Here are 9 crystals of space group P4/mmm that contain oxygen with their density and density of states near the Fermi level. These values come from PBEsol calculations run in VASP.

```
crystal     density (g/cm³)  DOS within 0.2 eV of the Fermi level (states/eV per atom)
SrCaCu2O4             5.400                                                       0.18
ScFeBi2O6             8.493                                                       0.50
TcWO6                 5.870                                                       0.19
K2TiMoO6              4.417                                                       0.09
Mg2VFeO6              4.158                                                       0.27
AlFeBi2O6             9.205                                                       0.31
BaCoCO2               6.457                                                       0.72
La2Ti2SeO5            6.282                                                       0.36
LaRu2BiO6             8.846                                                       0.80
```

Of all the entries, Mg2VFeO6 has the lowest density (4.158 g/cm³), while AlFeBi2O6 has the highest (9.205 g/cm³). There is a general tendency for the density of states near the Fermi level to be higher when the density is higher, but it is a tendency, not a strict rule. Compare AlFeBi2O6 with BaCoCO2. Although AlFeBi2O6 has the higher density, 9.205 g/cm³ against 6.457 g/cm³, its density of states near the Fermi level of 0.31 states/eV per atom is lower than that of BaCoCO2, 0.72 states/eV per atom.